Calculated densities of states near the Fermi level of crystals that contain zirconium

Calculations with LDA in FLEUR were carried out for 13 crystals that contain zirconium. The resulting densities of states near the Fermi level are summarized in the table. The calculations were carried out on structures that had already been relaxed with r2SCAN. It should be kept in mind that the mean atomic mass follows from the formula and is not a calculated result.

| crystal | mean atomic mass (u) | DOS within 0.2 eV of the Fermi level (states/eV per atom) |
|---|---|---|
| ZrTi3C4 (Cmmm) | 35 | 0.16 |
| ZrHf2CN2 (Imm2) | 81 | 0.27 |
| Zr2SiC (Pmmn) | 56 | 0.27 |
| ZrHfW2C4 (C2/m) | 86 | 0.30 |
| ZrHf4N5 (I4/mmm) | 88 | 0.31 |
| ZrHfMo2N4 (Pmm2) | 65 | 0.32 |
| ZrPdTe4 (P-3m1) | 118 | 0.36 |
| ZrNb3C4 (Cmmm) | 52 | 0.36 |
| ZrTi3N4 (Cmmm) | 36 | 0.42 |
| ZrWMo2N4 (P2/m) | 65 | 0.46 |
| ZrHfV2Si4 (Pmm2) | 60 | 0.51 |
| ZrTi2O (Cmmm) | 51 | 0.67 |
| Sr2LaZrO6 (Fm-3m) | 50 | 0.69 |

Within this set, the density of states near the Fermi level cannot be inferred from the mean atomic mass, as no clear trend connects the two. A mean density of states near the Fermi level of 0.27 states/eV per atom is obtained for the 5 crystals that contain carbon, and one of 0.47 states/eV per atom for the rest. The density of states near the Fermi level is highest for Sr2LaZrO6 (0.69 states/eV per atom) and lowest for ZrTi3C4 (0.16 states/eV per atom).